### Change in volume per atom, density of states near the Fermi level and distance to the site's neighbours across aluminium-doped crystals

Below you'll find 7 aluminium-doped crystals with their change in volume per atom, density of states near the Fermi level and distance to the site's neighbours. These are calculated values. The method was HSEsol, run in the unnamed plane-wave code.

```
crystal      crystal structure                      defect  change in volume (%)  DOS within 0.4 eV of the Fermi level (states/eV per atom)  mean distance to neighbours (Å)
Zr5Si3                P6_3/mcm  Al-doped, cell of 48 atoms                  0.52                                                      0.362                            2.925
In2Pt             antifluorite  Al-doped, cell of 24 atoms                  1.34                                                      0.320                            2.836
Ti5Sn3                P6_3/mcm  Al-doped, cell of 32 atoms                 −0.81                                                      0.489                            2.812
Rh                         fcc  Al-doped, cell of 27 atoms                  0.09                                                      0.857                            2.621
InNi                 CsCl type  Al-doped, cell of 32 atoms                 −1.18                                                      0.309                            2.544
Ba3Zn2Au2P4              P-3m1  Al-doped, cell of 44 atoms                  0.13                                                      0.174                            2.466
YB4                     P4/mbm  Al-doped, cell of 40 atoms                  4.20                                                      0.103                            1.943
```

Crystals with a higher density of states near the Fermi level mostly have a larger distance to the site's neighbours as well. It is a tendency, not a strict rule. Against this, Al-doped Rh has a higher density of states near the Fermi level than Al-doped Zr5Si3 (0.857 states/eV per atom against 0.362 states/eV per atom). Its distance to the site's neighbours, 2.621 Å, is smaller than that of Al-doped Zr5Si3, 2.925 Å.